## Calculated density, elastic constant C13 and bulk modulus of crystals that contain cobalt

Below are the density, elastic constant C13 and bulk modulus of 9 crystals that contain cobalt. All values were calculated with PET-OMat-S, using UPET.

```
crystal            density (g/cm³)  C13 (GPa)  bulk modulus (GPa)
Co6SiGe (P4/mmm)               8.6        155               167.4
MnCoNi (P3m1)                  9.0        -12               100.1
Co2Ni2SiGe (P3m1)              8.3        104               198.2
VMn5Co4 (P4/mmm)               7.9        129               171.3
CoNiRu2Si8 (P4mm)              5.3        144               154.7
Co6WMo (P-6m2)                11.5        130               241.8
Li4In2CoPd (R3m)               5.6         31                58.0
Li2MnCoP2 (P-4m2)              3.9         48                72.0
Ga3CoCu (P3m1)                 7.6         56               110.5
```

The highest elastic constant C13 belongs to Co6SiGe (155 GPa), the lowest elastic constant C13 to MnCoNi (-12 GPa). In most cases, a crystal whose bulk modulus is higher also has a higher elastic constant C13. An exception: Co2Ni2SiGe, with a higher bulk modulus than CoNiRu2Si8 (198.2 GPa against 154.7 GPa), has an elastic constant C13 of 104 GPa, which is lower than the 144 GPa of CoNiRu2Si8. Averaged over the 3 crystals that contain silicon, the elastic constant C13 is 134 GPa. Averaged over the others, it is 64 GPa.